What follows is a table of 6 crystals that contain palladium together with their volume per atom and density. The values are not measured but calculated, using r2SCAN+rVV10 as implemented in the unnamed code. Unlike the other columns, the mean atomic mass requires no calculation of this kind, since it is fixed by the formula alone.

```
crystal           mean atomic mass (u)  volume per atom (Å³)  density (g/cm³)
Pd2Pt7 (P-31m)                     175                  15.0           19.418
TaPd3 (P6_3/mmc)                   125                  15.1           13.796
Pd3Sn4 (C2/m)                      113                  20.3            9.282
InPd5 (P-62m)                      108                  15.4           11.631
NiPd2Sn4 (Cm)                      107                  19.4            9.113
AlCuPd2 (I4/mmm)                    76                  13.4            9.374
```

The highest density in the table belongs to Pd2Pt7 and the lowest to NiPd2Sn4, the two values being 19.418 g/cm³ and 9.113 g/cm³. The mean atomic mass broadly follows the density, so that crystals whose density is higher tend to have a mean atomic mass that is higher too.

Compare InPd5 and Pd3Sn4. Although the density of InPd5 is higher (11.631 g/cm³ against 9.282 g/cm³), its mean atomic mass (108 u) is lower than the 113 u of Pd3Sn4. The lower density of Pd3Sn4 may seem surprising, given that its atoms are heavier than those of InPd5. The explanation lies wholly in the volume per atom, which is 20.3 Å³ for Pd3Sn4 and only 15.4 Å³ for InPd5, and density is the mean atomic mass divided by this volume.